# Calculated formation energy, minimum optical phonon frequency and maximum zone-centre phonon frequency without LO shift of crystals of space group P4/mmm

The following values of the formation energy, minimum optical phonon frequency and maximum zone-centre phonon frequency without LO shift refer to 6 crystals of space group P4/mmm and were obtained from MACE-MPA-0 calculations performed with MACE.

```
crystal,formation energy (eV/atom),min. optical phonon at Γ (cm⁻¹),"max. phonon at Γ, no LO shift (cm⁻¹)"
Ag4BN2Cl,0.111,42.27,1507.73
Sn2TeS,-0.289,-121.67,110.11
In3ClO4,-1.364,-92.85,564.78
LiZr2SbO6,-2.422,-252.27,773.69
K2ScTa2O8,-2.498,-293.99,837.09
HfAl2PbO6,-2.625,-188.10,840.99
```

The minimum optical phonon frequency and the formation energy tend to increase together: where the minimum optical phonon frequency is higher, the formation energy is mostly higher too. The tendency does not hold for In3ClO4 and Sn2TeS. With a minimum optical phonon frequency of -92.85 cm⁻¹, In3ClO4 exceeds Sn2TeS (-121.67 cm⁻¹) in this respect, but its formation energy of -1.364 eV/atom is lower than that of Sn2TeS, which is -0.289 eV/atom.

Where a phonon frequency in the table is negative, it should be read as imaginary. An imaginary frequency means that the structure, as given, is not stable. Calculations of this kind do not establish whether all of these crystals can be made, and some of them exist only on paper.